The electron affinity, ionisation energy and minimum direct gap given here for 10 films that contain sulfur come from LDA calculations in SIESTA. Structures had been relaxed with r2SCAN before these calculations.

| crystal | crystal structure | film | electron affinity (eV) | ionisation energy (eV) | minimum direct gap (eV) |
|---|---|---|---|---|---|
| Pb4TeSeS2(100) | C2/m | 14.0 Å | 4.3 | 5.46 | 1.31 |
| MgCd4Te4S(010) | Cm | 4.6 Å | 3.5 | 5.86 | 2.33 |
| Na3SbS4(001) | I-43m | 14.2 Å | 4.1 | 6.07 | 1.96 |
| CdHgSeS(11-20) | P3m1 | 8.5 Å | 4.7 | 6.03 | 1.35 |
| Mg3HgSe2S2(11-20) | P3m1 | 4.1 Å | 3.5 | 6.03 | 2.58 |
| CuAsS(100) | Pnma | 5.6 Å | 4.4 | 4.82 | 0.38 |
| Mg2SeS(110) | P4/mmm | 13.3 Å | 3.4 | 5.49 | 2.09 |
| Ag2SO4(010) | Fddd | 8.5 Å | 5.1 | 6.34 | 1.39 |
| Pb2TeS(11-20) | R-3m | 8.9 Å | 3.7 | 4.76 | 1.23 |
| Zr2HfS6(11-20) | P-3m1 | 9.4 Å | 5.1 | 5.24 | 0.45 |

Of these crystals, Mg3HgSe2S2(11-20) has the largest minimum direct gap, at 2.58 eV, and CuAsS(100) the smallest minimum direct gap, at 0.38 eV. As a rule, the minimum direct gap is larger where the ionisation energy is higher. Ag2SO4(010) is an exception: its ionisation energy is higher than that of MgCd4Te4S(010) (6.34 eV against 5.86 eV), yet its minimum direct gap is smaller (1.39 eV against 2.33 eV).